# Outward shift of the neighbours and defect formation energy of phosphorus vacancies in crystals that contain phosphorus

Here are 10 phosphorus vacancies in crystals that contain phosphorus with their outward shift of the neighbours and defect formation energy. The values come from PBEsol calculations run in the unnamed plane-wave code.

| crystal | crystal structure | defect | mean outward shift of neighbours (Å) | defect formation energy (eV) |
|---|---|---|---|---|
| TaNbP2 | Pc | P vacancy (site 1 of 2), cell of 31 atoms | 0.007 | 4.571 |
| Sc7P3 | P6_3mc | P vacancy, cell of 39 atoms | −0.014 | 0.721 |
| WP2 | C2/m | P vacancy (6-fold site), cell of 35 atoms | −0.021 | 1.778 |
| RuP4 | P-1 | P vacancy (site 2 of 6), cell of 29 atoms | −0.044 | 3.294 |
| Cu4SnP10 | R3m | P vacancy (site 4 of 4), cell of 29 atoms | −0.097 | 2.136 |
| AlGaInSb2P | C222_1 | P vacancy, cell of 23 atoms | −0.109 | 2.554 |
| AlGa10InAs2P10 | P1 | P vacancy (site 6 of 10), cell of 23 atoms | −0.190 | 1.915 |
| Al2Ga4AsP5 | Pmm2 | P vacancy (site 1 of 5), cell of 47 atoms | −0.213 | 3.483 |
| Al6Sb3AsP2 | Pmm2 | P vacancy (site 2 of 2), cell of 47 atoms | −0.225 | 3.813 |
| K4ZnP2 | R-3m | P vacancy, +1% biaxial strain in the (0001) plane, cell of 27 atoms | −0.384 | 2.483 |

Within this table, knowing the defect formation energy doesn't help much in guessing the outward shift of the neighbours. The P vacancy in TaNbP2 has the highest defect formation energy in the table at 4.571 eV, and the P vacancy in Sc7P3 the lowest at 0.721 eV.